**Table of sheets that contain molybdenum with ionisation energy, minimum direct gap and layer spacing**

The following table holds calculated ionisation energy, minimum direct gap and layer spacing for 6 sheets that contain molybdenum. Quantum ESPRESSO 7.5 was used with rev-vdW-DF2 for all of them.

```
crystal,form,ionisation energy (eV),minimum direct gap (eV),layer spacing (Å)
MoTe2,"turned 180°, Te over Te",5.1,1.11,7.7981
WMoSe4,2 layers,5.3,1.34,6.5640
MoSe2,"turned 180°, Se over Se",5.5,1.51,7.1302
MoS2,4 layers,5.6,1.69,6.1866
WMoS4,2 layers,5.6,1.65,6.1803
MoSiH4N2,2 layers,6.5,1.97,4.5912
```

No crystal in the table has a layer spacing above that of MoTe2, which is 7.7981 Å. No crystal has one below that of MoSiH4N2, which is 4.5912 Å. The ionisation energy and the layer spacing tend to move in opposite directions. There may be exceptions. An exception is MoSe2. Its ionisation energy of 5.5 eV is higher than the 5.3 eV of WMoSe4. Its layer spacing of 7.1302 Å is larger than the 6.5640 Å of WMoSe4.